# Calculated mean nearest-neighbour distance and minimum direct gap for sheets that contain sulfur

The table lists mean nearest-neighbour distance and minimum direct gap for 6 sheets that contain sulfur. All values were calculated with PBE in VASP 6.6.1.

| crystal | mean nearest-neighbour distance (Å) | minimum direct gap (eV) |
|---|---|---|
| Ta2MoSeS5 | 2.458 | 0.23 |
| MoSnS4 | 2.459 | 0.26 |
| HgSnS2 | 2.583 | 0.48 |
| ZrHf2Se3S3 | 2.595 | 0.83 |
| Bi2Sb2Te2SeS3 | 2.807 | 1.20 |
| Cd2SeS | 2.713 | 1.60 |

- Sort the rows by minimum direct gap, and the mean nearest-neighbour distance mostly rises along with it.
- Exceptions exist. Take Cd2SeS: its minimum direct gap, 1.60 eV, is larger than that of Bi2Sb2Te2SeS3, 1.20 eV. Yet its mean nearest-neighbour distance, 2.713 Å, is smaller than that of Bi2Sb2Te2SeS3, 2.807 Å.
- The mean nearest-neighbour distance ranges from 2.458 Å for Ta2MoSeS5 to 2.807 Å for Bi2Sb2Te2SeS3.